The following table summarises electron affinity, ionisation energy and minimum direct gap for 11 films with (11-20) faces. The values were computed in GPAW at the PW91 level. All calculations were performed on structures relaxed with PBE.

| crystal | crystal structure | film | electron affinity (eV) | ionisation energy (eV) | minimum direct gap (eV) |
|---|---|---|---|---|---|
| InN(11-20) | wurtzite | 9.0 Å | 5.030 | 5.424 | 0.42 |
| AlIn2AsP2(11-20) | P3m1 | 4.2 Å | 3.514 | 5.447 | 2.05 |
| SnPbTeS(11-20) | R3m | 4.4 Å | 3.507 | 4.777 | 1.43 |
| GaInSbAs(11-20) | P3m1 | 4.4 Å | 3.566 | 5.079 | 1.52 |
| Ga2SbP(11-20) | P3m1 | 6.2 Å | 4.654 | 5.072 | 0.87 |
| Li2TaSbO6(11-20) | R-3 | 5.2 Å | 4.134 | 6.569 | 2.44 |
| Mg2SeS(11-20) | P3m1 | 10.4 Å | 3.318 | 6.336 | 3.02 |
| SrAuBi(11-20) | P6_3/mmc | 9.8 Å | 3.537 | 3.891 | 0.35 |
| Ga2PN(11-20) | P3m1 | 7.1 Å | 4.315 | 5.377 | 1.06 |
| Al4Ga6Sb5As5(11-20) | – | 9 Å, As at the surface | 4.002 | 4.772 | 0.87 |
| Ge2SnTe2Se(11-20) | P3m1 | 8.4 Å | 4.112 | 4.836 | 0.87 |

The minimum direct gap is largest for Mg2SeS(11-20), with 3.02 eV, and smallest for SrAuBi(11-20), with 0.35 eV. A general tendency is seen: as the ionisation energy becomes higher, the minimum direct gap mostly becomes larger too. An exception is seen for InN(11-20) and SnPbTeS(11-20): InN(11-20) has the higher ionisation energy of the two (5.424 eV against 4.777 eV), yet its minimum direct gap is smaller (0.42 eV against 1.43 eV). Although the ionisation energy is almost equal for InN(11-20) and AlIn2AsP2(11-20) (5.424 eV against 5.447 eV), the minimum direct gap differs clearly, at 0.42 eV and 2.05 eV.